We report calculated longitudinal speed of sound and maximum zone-centre phonon frequency without LO shift for 8 crystals of two elements. Calculations used PET-OMat-S in UPET 0.3.1.

| crystal | structure | longitudinal speed of sound (km/s) | max. phonon at Γ, no LO shift (cm⁻¹) |
|---|---|---|---|
| CuBr | zinc blende | 3.5 | 123.34 |
| Sr3As2 | Immm | 3.3 | 151.86 |
| FeW3 | Fm-3m | 4.5 | 193.48 |
| Mn2Pd | P-3m1 | 4.4 | 249.07 |
| CoCu2 | fluorite | 4.1 | 249.67 |
| Ni3Pd | Pmmn | 5.2 | 258.61 |
| VMo3 | Fm-3m | 6.2 | 260.44 |
| Co3Ag | P-6m2 | 4.9 | 278.54 |

The highest maximum zone-centre phonon frequency without LO shift is found for Co3Ag, the lowest maximum zone-centre phonon frequency without LO shift for CuBr. A higher longitudinal speed of sound is mostly accompanied by a higher maximum zone-centre phonon frequency without LO shift. For FeW3 and CoCu2 the trend does not hold: FeW3 has the higher longitudinal speed of sound (4.5 km/s, 4.1 km/s for CoCu2), and its maximum zone-centre phonon frequency without LO shift of 193.48 cm⁻¹ is lower than the 249.67 cm⁻¹ of CoCu2.